Here are the calculated density and mean nearest-neighbour distance for 6 crystals of space group P-43m, obtained with optB86b-vdW in VASP. The mean atomic mass column comes from the formula, not from the calculations.

```
crystal,density (g/cm³),mean nearest-neighbour distance (Å),mean atomic mass (u)
Al4PN3,2.9,1.9983,22.6
Al4As3N,3.7,2.1745,43.3
Mo3SiC4,6.2,1.9385,45.5
Ga4As3N,5.4,2.2172,64.7
In4As3N,5.8,2.4053,87.3
Cd3HgSe4,6.1,2.6646,106.7
```

The mean nearest-neighbour distance is largest for Cd3HgSe4 (2.6646 Å) and smallest for Mo3SiC4 (1.9385 Å). There is a tendency for the mean atomic mass to be higher in crystals whose mean nearest-neighbour distance is larger. Not every pair follows the tendency. Al4PN3 has a larger mean nearest-neighbour distance than Mo3SiC4 (1.9983 Å against 1.9385 Å), yet its mean atomic mass of 22.6 u is lower than the 45.5 u of Mo3SiC4.